# Table of maximum atomic spin moment, degree of spin polarisation near the Fermi level and density of states near the Fermi level for crystals of three elements

This table gives 14 crystals of three elements with their maximum atomic spin moment, degree of spin polarisation near the Fermi level and density of states near the Fermi level, calculated in VASP with PBEsol.

```
crystal            max. spin moment of an atom (μB)  degree of spin polarisation (%)  DOS within 0.2 eV of the Fermi level (states/eV per atom)
NdAl2Ni (Cmcm)                                  3.1                            71.66                                                       2.16
FeBiS3 (R3m)                                    2.3                            55.03                                                       0.72
MnCrB8 (C2/m)                                   0.5                            31.28                                                       0.18
LaTiPb4 (P6/mmm)                                1.3                            15.00                                                       0.86
Pr2CuO4 (I4/mmm)                                1.7                            96.32                                                       1.93
LiNiO2 (P-4m2)                                  0.4                            34.05                                                       0.61
SrMnSi (P4/nmm)                                 2.1                            18.32                                                       0.71
Fe6CoPt (Amm2)                                  2.7                            43.53                                                       0.64
MnBO3 (R-3c)                                    3.7                            99.99                                                       0.25
MnPtGe (P6_3/mmc)                               3.4                            25.41                                                       0.59
TiVO4 (R-3m)                                    1.0                           100.00                                                       0.52
Al2Co3Ni3 (P-6m2)                               1.2                            75.02                                                       1.22
ZnCr2Ni (P4/mmm)                                2.0                            12.54                                                       1.23
PrBC (I4mm)                                     1.6                            86.82                                                       2.52
```

In this set, maximum atomic spin moment does not follow density of states near the Fermi level in any clear way. MnBO3 has the largest maximum atomic spin moment at 3.7 μB. LiNiO2 has the smallest maximum atomic spin moment at 0.4 μB.